We calculated density of states near the Fermi level and maximum shift of a host atom for 18 point defects in crystals that contain carbon. The method was r2SCAN, and the program was VASP.

| crystal | crystal structure | defect | DOS within 0.4 eV of the Fermi level (states/eV per atom) | max. shift of a host atom (Å) |
|---|---|---|---|---|
| Si5C3 | P3m1 | C vacancy (site 2 of 3), cell of 31 atoms | 0.1 | 1.211 |
| Si2GeC | Cmm2 | C vacancy (site 2 of 2), cell of 31 atoms | 0.1 | 0.604 |
| Si3C | P3m1 | Si vacancy (next to 1 C), cell of 35 atoms | 0.1 | 0.483 |
| Ge2Sn5C3 | P3m1 | Sn vacancy (site 1 of 5), cell of 29 atoms | 0.3 | 0.482 |
| TaSiC2 | R3m | C-on-Si antisite, cell of 28 atoms | 0.3 | 0.355 |
| TiNbC2 | P4/mmm | B interstitial, cell of 33 atoms | 0.3 | 0.281 |
| Hf5C4N | R-3m | O interstitial, cell of 31 atoms | 0.1 | 0.246 |
| TaAlSiC | R3m | Si vacancy, cell of 27 atoms | 0.3 | 0.217 |
| HfTiCN | I-4m2 | C vacancy (next to 4 Hf and 2 Ti), cell of 31 atoms | 0.3 | 0.176 |
| ZrNbC2 | R-3m | C vacancy, cell of 27 atoms | 0.3 | 0.127 |
| YB2C2 | P4/mbm | Y vacancy, cell of 29 atoms | 0.1 | 0.088 |
| TiNbAlC | P-6m2 | C vacancy, cell of 31 atoms | 0.4 | 0.060 |
| ZrNbCN | R3m | C-on-N antisite, cell of 28 atoms | 0.3 | 0.056 |
| Hf4CN3 | I4/mmm | N vacancy (site 1 of 2), cell of 31 atoms | 0.3 | 0.049 |
| TaWC2 | Pmm2 | C vacancy (next to 4 Ta and 2 W), cell of 31 atoms | 0.5 | 0.043 |
| Re2C | P6_3/mmc | C vacancy, cell of 23 atoms | 0.4 | 0.030 |
| TaNbCN | R3m | Ta-on-Nb antisite, cell of 28 atoms | 0.3 | 0.027 |
| Zr2HfAlC4 | Pmmm | Al-on-Hf antisite, cell of 32 atoms | 0.4 | 0.025 |

As a tendency, a larger maximum shift of a host atom goes with a lower density of states near the Fermi level. One exception involves the Sn vacancy in Ge2Sn5C3 and the Y vacancy in YB2C2. Of the two, the Sn vacancy in Ge2Sn5C3 has the larger maximum shift of a host atom, 0.482 Å to 0.088 Å. Its density of states near the Fermi level, at 0.3 states/eV per atom, is higher than the 0.1 states/eV per atom of the Y vacancy in YB2C2. For the 5 crystals that contain silicon, the mean maximum shift of a host atom is 0.574 Å. For the rest it is 0.130 Å.